Listed below are 9 single layers together with their band gap, electron affinity and ionisation energy, as calculated in GPAW at the LDA level. Note for reference: the atomic positions and cells were relaxed with PBEsol before these calculations were run.

\begin{tabular}{lrrr}
\hline
crystal & band gap (eV) & electron affinity (eV) & ionisation energy (eV) \\
\hline
HfSn2Se6 & 0.205 & 5.82 & 6.0 \\
CdGeI6 & 0.302 & 5.64 & 5.9 \\
CdGeBr6 & 1.412 & 5.42 & 6.8 \\
CdGeCl6 & 2.513 & 5.10 & 7.6 \\
SrBiS2F & 0.705 & 4.66 & 5.4 \\
Sb2S3 & 1.063 & 4.51 & 5.6 \\
AlBSb2 & 0.647 & 4.27 & 4.9 \\
GeSnSb4Te8 & 0.518 & 4.17 & 4.7 \\
InS & 1.906 & 3.89 & 5.8 \\
\hline
\end{tabular}

For the ionisation energy, the extremes are CdGeCl6 (7.6 eV) and GeSnSb4Te8 (4.7 eV), the former being the highest and the latter the lowest. As a general trend, a crystal with a higher ionisation energy tends to have a larger electron affinity too. Compare CdGeCl6 with HfSn2Se6. The ionisation energy is 7.6 eV for CdGeCl6 and 6.0 eV for HfSn2Se6, so CdGeCl6 has the higher ionisation energy, but its electron affinity is smaller: 5.10 eV against 5.82 eV. Another counter-example is given by InS and SrBiS2F. Although InS has a higher ionisation energy (5.8 eV, against 5.4 eV for SrBiS2F), its electron affinity of 3.89 eV is smaller than the 4.66 eV found for SrBiS2F. Of the crystals in the table, 3 contain cadmium. Their ionisation energy averages 6.8 eV, against 5.4 eV for the others.